For 8 crystals of two elements, the volumes per atom shown below come from calculations with PBE, run in VASP. Of all the numbers in the table, only the mean atomic mass is fixed by the formula instead of calculated.

```
crystal	structure	volume per atom (Å³)	mean atomic mass (u)
BeAl2	P6_222	24.64	20.99
Be3S5	P4mm	22.40	23.42
LiS4	P4/mmm	19.68	27.04
Ta4H3	I4/mmm	11.29	103.83
Ag3Sb2	P4_2/mcm	26.48	113.43
PtGe	Pmc2_1	17.58	133.86
PtSe	wurtzite	22.72	137.03
WTe	Fd-3m	20.07	155.72
```

Set side by side, the mean atomic masses and volumes per atom in the table do not follow each other in any obvious way. Looking at volume per atom alone, Ag3Sb2 leads with 26.48 Å³, and Ta4H3 trails with 11.29 Å³.